Table of volume per atom and formation energy for crystals of space group F-43m

Below are 9 crystals of space group F-43m. For each one the volume per atom and formation energy were calculated with r2SCAN+rVV10, using VASP.

```
crystal   volume per atom (Å³)  formation energy (eV/atom)
LiYRhSb                   18.0                       -0.93
Na2InPb                   26.7                       -0.18
HfTlIrRu                  16.9                       -0.38
LiLuRhSb                  17.3                       -0.91
ZrInNi4                   13.4                       -0.40
TiCu4Ag                   13.1                       -0.04
Na2CdPb                   24.7                       -0.22
ZrNi4Cu                   12.2                       -0.35
HfInIrRu                  16.5                       -0.73
```

Compare the formation energy with the volume per atom. No clear pattern appears. Of all the crystals, Na2InPb has the largest volume per atom. It is 26.7 Å³. At the other end stands ZrNi4Cu, with 12.2 Å³.